### Minimum direct gaps of crystals of space group C2/m

The minimum direct gaps listed here for 12 crystals of space group C2/m are calculated values (TPSS, VASP 6.6.1). The calculations use structures relaxed previously with PBEsol. The mean atomic mass follows directly from each formula and is not an output of the calculations.

| crystal | mean atomic mass (u) | minimum direct gap (eV) |
|---|---|---|
| SiO2 | 20.03 | 6.042 |
| HfTi3O8 | 37.51 | 2.071 |
| AlInO3 | 37.96 | 2.248 |
| VInO4 | 38.29 | 3.155 |
| Si3Ge2 | 45.90 | 0.854 |
| Ba2TaBiO6 | 76.06 | 2.559 |
| Rb2LuYMg8Sb8 | 80.17 | 0.542 |
| LaTaPb2O6 | 83.03 | 2.018 |
| AgBiO2 | 87.21 | 1.943 |
| BiS2 | 91.03 | 1.372 |
| Bi4BrNO4 | 99.38 | 0.566 |
| Bi4INO4 | 104.08 | 0.383 |

- On the whole, the minimum direct gap is smaller for crystals whose mean atomic mass is higher.
- Not every pair fits. Although the mean atomic mass of LaTaPb2O6 is higher than that of Si3Ge2 (83.03 u, 45.90 u), its minimum direct gap, 2.018 eV, is larger than the 0.854 eV of Si3Ge2.
- No crystal in the table exceeds SiO2 in minimum direct gap (6.042 eV), and none falls below Bi4INO4 (0.383 eV).